### Crystals that contain bismuth: densities of states near the Fermi level

Calculations with r2SCAN in GPAW provided the densities of states near the Fermi level of the 13 crystals that contain bismuth in the table. Atomic positions and cell parameters were taken from earlier relaxations with PBEsol. The column of mean atomic masses follows from the formulas and requires no calculation of the crystals.

```
crystal                mean atomic mass (u)  DOS within 0.2 eV of the Fermi level (states/eV per atom)
Sr2TiBiO6 (P4/mmm)                     52.8                                                      0.085
Ni3Si5Bi (P3m1)                        58.4                                                      0.225
Ga3BiSbP (P3m1)                        95.1                                                      0.078
VMnBiAs (P3m1)                         97.4                                                      0.639
MgCuBi (half-Heusler)                  98.9                                                      0.149
Cd2BiCl (R3m)                         117.3                                                      0.196
ZrCu2Bi2 (P-3m1)                      127.3                                                      0.372
Cu2Au2BiSb (I4mm)                     142.0                                                      0.394
NiBi2 (P31m)                          158.9                                                      0.399
HgSiBi2 (P3m1)                        161.7                                                      0.458
InBi (NiAs type)                      161.9                                                      0.583
InBi (CsCl type)                      161.9                                                      0.549
PtBi2 (CdI2 type)                     204.3                                                      0.588
```

VMnBiAs has the highest density of states near the Fermi level of all entries, 0.639 states/eV per atom, while Ga3BiSbP has the lowest density of states near the Fermi level, 0.078 states/eV per atom. For most pairs of crystals in the table, the one with the higher mean atomic mass also has the higher density of states near the Fermi level. Compared with VMnBiAs, NiBi2 has a higher mean atomic mass (158.9 u against 97.4 u) and nevertheless a lower density of states near the Fermi level (0.399 states/eV per atom against 0.639 states/eV per atom). Although the mean atomic mass of VMnBiAs (97.4 u) is close to that of MgCuBi (98.9 u), their density of states near the Fermi level differs markedly: 0.639 states/eV per atom against 0.149 states/eV per atom.